## Computed electron affinity, surface energy and band gap of selected films that contain oxygen

The table lists the electron affinity, surface energy and band gap of 13 films that contain oxygen, calculated with r2SCAN in the unnamed code.

| crystal | crystal structure | film | electron affinity (eV) | surface energy (J/m²) | band gap (eV) |
|---|---|---|---|---|---|
| Cd2SiO4(010) | Pbam | 9.7 Å | 4.236 | 1.453 | 1.12 |
| Sr2ScBiO6(11-20) | R-3 | 8.7 Å | 4.619 | 1.225 | 1.51 |
| Y2ScAlO6(11-20) | P-6m2 | 5.3 Å | 1.575 | 1.317 | 3.46 |
| Mg2ZnHgO4(010) | Amm2 | 15.9 Å | 5.039 | 0.780 | 0.77 |
| Sc2TiSiO7(010) | Cm | 13.0 Å | 2.222 | 1.389 | 4.27 |
| TeO2(100) | P2_12_12_1 | 10.7 Å | 3.713 | 0.610 | 3.19 |
| YTaO4(110) | C2/c | 14.2 Å | 1.033 | 1.242 | 4.48 |
| ThGeO4(100) | I4_1/amd | 10.9 Å | 2.921 | 0.863 | 4.37 |
| NaAlO2(11-20) | R-3m | 5.7 Å | 1.467 | 1.420 | 4.45 |
| SiO2(001) | rutile | 4.0 Å | 4.413 | 3.237 | 2.84 |
| KNa2AsO4(100) | I-42m | 14.3 Å | 2.647 | 0.602 | 3.90 |
| CdHClO(11-20) | P6_3mc | 7.3 Å | 3.841 | 0.460 | 3.60 |
| MgBi2O6(100) | P4_2/mnm | 9.7 Å | 7.195 | 1.144 | 0.97 |

For YTaO4(110), a band gap of 4.48 eV is obtained, the largest in the table. The smallest, 0.77 eV, is obtained for Mg2ZnHgO4(010). Crystals with a larger electron affinity tend to have a smaller band gap, though not without exceptions. One departure from this is found for ThGeO4(100) compared with Y2ScAlO6(11-20). The electron affinity is larger for ThGeO4(100) (2.921 eV against 1.575 eV), but the band gap is larger (4.37 eV against 3.46 eV).